# Survey of formation energy, maximum zone-centre phonon frequency without LO shift and mean nearest-neighbour distance across crystals that contain bismuth

This table gives the formation energy, maximum zone-centre phonon frequency without LO shift and mean nearest-neighbour distance of 8 crystals that contain bismuth. The values are results of calculations with PET-OMat-S in UPET. The mean atomic mass in the table was not computed. It is fixed by the chemical formula.

| crystal | structure | formation energy (eV/atom) | max. phonon at Γ, no LO shift (cm⁻¹) | mean atomic mass (u) | mean nearest-neighbour distance (Å) |
|---|---|---|---|---|---|
| BaBi2 | Cmcm | −0.589 | 105.28 | 185.10 | 3.39 |
| KMgBi | P4/nmm | −0.461 | 233.52 | 90.79 | 3.26 |
| Na3Bi | P6_3/mmc | −0.370 | 176.24 | 69.49 | 3.21 |
| CaMgMn2Bi4 | Pmm2 | −0.031 | 170.08 | 126.27 | 3.04 |
| SiPbBi2 | R3m | 0.377 | 215.29 | 163.31 | 2.92 |
| Sc3V3Bi2 | Amm2 | 0.064 | 254.67 | 88.21 | 2.78 |
| GaBBi4Sb2 | P3m1 | 0.422 | 395.32 | 145.00 | 2.74 |
| InNi3AgBi | P3m1 | 0.096 | 186.81 | 101.29 | 2.65 |

Among these crystals, the mean nearest-neighbour distance of BaBi2 is largest, namely 3.39 Å. That of InNi3AgBi is smallest, namely 2.65 Å. On the whole, the mean nearest-neighbour distance is smaller where the formation energy is higher. This is a tendency, not a law. SiPbBi2 is an exception. Its formation energy is higher than that of Sc3V3Bi2 (0.377 eV/atom against 0.064 eV/atom). Yet its mean nearest-neighbour distance, 2.92 Å, is larger than that of Sc3V3Bi2, 2.78 Å. Whether all of these crystals can be made is not shown by such calculations. Some of them are purely theoretical.